**Point defects in crystals that contain zinc: calculated maximum gap near the Fermi level and maximum atomic spin moment**

The following table gathers calculated values of the maximum gap near the Fermi level and maximum atomic spin moment for 9 point defects in crystals that contain zinc. All of them come from r2SCAN calculations carried out in GPAW.

| crystal | crystal structure | defect | max. gap near the Fermi level (eV) | max. spin moment of an atom (μB) |
|---|---|---|---|---|
| Mg6ZnO7 | C2/m | Sb-doped, cell of 42 atoms | 1.781 | 0.19 |
| Mg4ZnCdO6 | Pm | Mg vacancy (site 2 of 4), cell of 23 atoms | 2.776 | 0.26 |
| MgZn3O4 | Pmm2 | Zn vacancy (site 2 of 2), cell of 31 atoms | 1.829 | 0.21 |
| Mg4ZnO5 | C2/m | Ag-doped, cell of 30 atoms | 2.244 | 0.43 |
| ZnF2 | rutile | Au-doped, cell of 24 atoms | 1.095 | 0.67 |
| ZnGeN2 | R-3m | Ge vacancy, cell of 27 atoms | 1.464 | 0.16 |
| Zn3TeO6 | R3 | Zn vacancy (site 3 of 3), cell of 39 atoms | 1.969 | 0.10 |
| ScZnInO4 | R3m | In vacancy, cell of 27 atoms | 2.068 | 0.39 |
| Mg2Zn3O5 | Cm | 25% Au | 0.766 | 0.36 |

In this set, no crystal exceeds Au-doped ZnF2 in maximum atomic spin moment (0.67 μB), and none falls below the Zn vacancy in Zn3TeO6 (0.10 μB). No clear connection between the maximum gap near the Fermi level and the maximum atomic spin moment emerges from these data.